The table below lists the net spin moment per atom, degree of spin polarisation near the Fermi level and Fermi velocity of 18 crystals that contain gold, all of which I calculated with PBEsol in VASP.

| crystal | structure | net moment per atom (μB) | degree of spin polarisation (%) | mean Fermi velocity (×10⁵ m/s) |
|---|---|---|---|---|
| Mn2Au | I4/mmm | 2.25 | 23.64 | 3.4 |
| Fe2CoAu | Pmmm | 1.71 | 53.48 | 3.2 |
| GaFe2Au | Heusler | 1.11 | 56.46 | 3.1 |
| MnAu3 | Cmmm | 1.07 | 30.18 | 5.8 |
| MnNiAuGe | F-43m | 1.01 | 11.33 | 4.8 |
| CoAu | R-3m | 0.88 | 77.40 | 3.1 |
| Zn2CrAu | P4/mmm | 0.84 | 14.49 | 4.1 |
| CoAu2Rh | C2/m | 0.62 | 60.73 | 2.8 |
| VAu2 | Immm | 0.55 | 70.41 | 2.2 |
| Ni3Au | Imm2 | 0.39 | 75.75 | 1.8 |
| CoAu2Sn | Heusler | 0.35 | 62.17 | 2.6 |
| NiAu | P4/nmm | 0.22 | 60.39 | 2.7 |
| NiAuO2 | R-3m | 0.20 | 59.29 | 2.8 |
| V2FeAu | P4/mmm | 0.17 | 14.13 | 2.4 |
| Ni2AgAu | P2/m | 0.17 | 59.75 | 2.7 |
| NiAu | C2/m | 0.17 | 57.28 | 2.3 |
| VAuSeO | Pmm2 | 0.17 | 30.16 | 3.1 |
| ZnNiAuRh | F-43m | 0.16 | 58.74 | 1.8 |

When I compared the net spin moment per atom with the Fermi velocity, a larger net spin moment per atom was most of the time linked to a higher Fermi velocity. For VAu2 and VAuSeO, the relation is reversed. The net spin moment per atom of VAu2 is larger (0.55 μB against 0.17 μB), but its Fermi velocity is lower (2.2 ×10⁵ m/s against 3.1 ×10⁵ m/s). I found the largest net spin moment per atom for Mn2Au, at 2.25 μB, while the smallest belongs to ZnNiAuRh, at 0.16 μB. I split the table into the 3 crystals that contain manganese and the rest. The first group has a mean net spin moment per atom of 1.44 μB, the second one of 0.51 μB.